**Table of lattice parameter a, formation energy and band gap for crystals of space group I2_12_12_1**

The lattice parameter a, formation energy and band gap of 9 crystals of space group I2_12_12_1 follow. They were calculated with the unnamed code, using HSE06.

\begin{tabular}{lrrr}
\hline
crystal & a (Å) & formation energy (eV/atom) & band gap (eV) \\
\hline
MgSiSbAs & 6.07 & -0.2357 & 1.267 \\
CdGeAsP & 5.83 & -0.1576 & 1.059 \\
ZnSiSbAs & 5.83 & -0.1282 & 1.061 \\
Al3AgAsPTe2 & 5.79 & -0.5436 & 1.367 \\
SiGe2SnC4 & 4.62 & 0.3398 & 2.217 \\
Zn2HgTe3 & 4.45 & -0.3520 & 0.393 \\
Zn2HgSe3 & 4.13 & -0.5177 & 0.416 \\
ZnCd2Se3 & 4.11 & -0.6568 & 0.970 \\
Zn2HgS3 & 3.94 & -0.5460 & 1.185 \\
\hline
\end{tabular}

As a rule, the lattice parameter a is larger where the formation energy is higher. The rule is not strict. Compare SiGe2SnC4 and MgSiSbAs. The formation energy of SiGe2SnC4 is higher: 0.3398 eV/atom against -0.2357 eV/atom. But its lattice parameter a is smaller: 4.62 Å against 6.07 Å. MgSiSbAs has the largest lattice parameter a in the table, 6.07 Å. Zn2HgS3 has the smallest lattice parameter a, 3.94 Å. Series: Zn2HgS3 3.94 Å, Zn2HgSe3 4.13 Å, Zn2HgTe3 4.45 Å. One element is replaced by the next one down its group. Each time the lattice parameter a grows.